Crystals that contain zirconium, calculated volume per atom, elastic constant C13 and formation energy

The volume per atom, elastic constant C13 and formation energy given here for 7 crystals that contain zirconium come from PET-OMAD-S calculations in UPET 0.3.1.

```
crystal     structure  volume per atom (Å³)  C13 (GPa)  formation energy (eV/atom)
Zr2Nb2MoN5        R3m                 10.84        281                       -1.30
ZrNb2Si2N5        R3m                  9.84        154                       -0.93
Zr3Ge3N8         R-3m                 11.82        115                       -0.75
CaZrBi2          R-3m                 28.92         45                       -0.60
ZrSn3Se8         R-3m                 26.00         16                       -0.55
Zr3As        P6_3/mmc                 19.53         69                       -0.49
ZrHfBe10       P6/mmm                 10.15         38                       -0.24
```

The highest elastic constant C13 belongs to Zr2Nb2MoN5 (281 GPa), the lowest elastic constant C13 to ZrSn3Se8 (16 GPa). A higher formation energy tends to go with a lower elastic constant C13. Zr3As is an exception: its formation energy is higher than that of CaZrBi2 (-0.49 eV/atom against -0.60 eV/atom), yet its elastic constant C13 is higher (69 GPa against 45 GPa).